## Computed energy above the bulk, mean nearest-neighbour distance and layer spacing of sheets that contain arsenic

For 11 sheets that contain arsenic, the energy above the bulk, mean nearest-neighbour distance and layer spacing were computed at the MACE-MPA-0+D3(BJ) level with MACE. The values are given in the table.

| crystal | form | energy above the bulk (J/m²) | mean nearest-neighbour distance (Å) | layer spacing (Å) |
|---|---|---|---|---|
| AsPO4 | 3 layers | 0.843 | 1.60 | 4.22 |
| VAsO5 | 2 layers | 0.327 | 1.73 | 5.15 |
| Bi3AsSe6 | 2 layers | 0.346 | 2.79 | 9.43 |
| GePbAs2 | 2 layers | 0.655 | 2.59 | 6.57 |
| As2Se3 | 2 layers | 0.354 | 2.54 | 6.74 |
| BiAsTe2Se | 2 layers | 0.433 | 2.92 | 9.80 |
| ZrAsBr | 5 layers | 0.565 | 2.69 | 6.18 |
| BiAsN2F2 | 2 layers | 0.428 | 1.84 | 6.42 |
| Ge2AsP | 2 layers | 0.545 | 2.40 | 6.45 |
| Ge3As2P | 2 layers | 0.577 | 2.40 | 6.52 |
| CaAsTe3 | 2 layers | 0.412 | 2.72 | 6.91 |

Among these crystals, the layer spacing was largest for BiAsTe2Se, with 9.80 Å, and smallest for AsPO4, with 4.22 Å. In general, a larger layer spacing went together with a larger mean nearest-neighbour distance, although not in every case. One deviation concerned Ge3As2P and ZrAsBr. Although Ge3As2P had the larger layer spacing, with 6.52 Å against 6.18 Å, its mean nearest-neighbour distance (2.40 Å) was smaller than that of ZrAsBr (2.69 Å). Despite a similar layer spacing, 6.42 Å for BiAsN2F2 and 6.45 Å for Ge2AsP, their mean nearest-neighbour distance differed markedly, at 1.84 Å and 2.40 Å.